# Computed shear modulus, bulk modulus and mean nearest-neighbour distance in crystals of two elements

The table lists the shear modulus, bulk modulus and mean nearest-neighbour distance of 6 crystals of two elements, calculated with LDA+U in VASP.

```
crystal  structure  shear modulus (GPa)  bulk modulus (GPa)  mean nearest-neighbour distance (Å)
TiO2      fluorite                106.3               280.4                                 2.08
TiO2      P4_2/mnm                113.5               240.9                                 1.96
TiO2      I4_1/amd                 67.4               194.1                                 1.94
MgO      rock salt                136.1               175.7                                 2.08
CdO      rock salt                 51.2               163.3                                 2.33
CdS       wurtzite                 18.1                67.6                                 2.50
```

The bulk modulus and the mean nearest-neighbour distance broadly move in opposite directions: where the bulk modulus is higher, the mean nearest-neighbour distance is mostly smaller. The trend does not hold everywhere. Compared with TiO2 (I4_1/amd), TiO2 (fluorite) has a higher bulk modulus (280.4 GPa against 194.1 GPa), but its mean nearest-neighbour distance is larger (2.08 Å against 1.94 Å).

Taking the 3 crystals that contain titanium as a group, their mean bulk modulus is 238.5 GPa. The remaining crystals average 135.5 GPa. Of the crystals in the table, TiO2 (fluorite) has the highest bulk modulus at 280.4 GPa, and CdS has the lowest, at 67.6 GPa.